Point defects in crystals that contain oxygen: outward shift of the neighbours and maximum shift of a host atom

For 8 point defects in crystals that contain oxygen, the table gives the outward shift of the neighbours and maximum shift of a host atom as calculated with rigid-ion Morse in LAMMPS.

```
crystal  crystal structure                                                                        defect  mean outward shift of neighbours (Å)  max. shift of a host atom (Å)
SnSiO4             P-42_1m                                           Sn-on-Si antisite, cell of 24 atoms                                 0.136                            0.2
ScAlO3                 R32                                           Sc-on-Al antisite, cell of 40 atoms                                 0.105                            0.1
Mn2NiO3              P-3m1                                           Mn-on-Ni antisite, cell of 48 atoms                                 0.042                            0.0
SiGeO4                Cmmm  Ge-on-Si antisite, −1.5% biaxial strain in the (001) plane, cell of 24 atoms                                 0.034                            0.0
MgZn3O4                R3m                             Mg-on-Zn antisite (site 1 of 3), cell of 32 atoms                                 0.019                            0.0
Mg3ZnO4               Cmmm    Mg-on-Zn antisite, −1% biaxial strain in the (001) plane, cell of 32 atoms                                 0.013                            0.0
MgZnO2               P-3m1                             Mg-on-Zn antisite (site 1 of 2), cell of 48 atoms                                 0.013                            0.0
MgZn2O3               P3m1                             Zn-on-Mg antisite (site 1 of 2), cell of 36 atoms                                -0.023                            0.0
```

The outward shift of the neighbours ranges from -0.023 Å for the Zn-on-Mg antisite in MgZn2O3 to 0.136 Å for the Sn-on-Si antisite in SnSiO4. Crystals with a larger maximum shift of a host atom mostly have a larger outward shift of the neighbours as well. The 4 crystals that contain zinc have a mean outward shift of the neighbours of 0.005 Å. The others have a mean of 0.079 Å.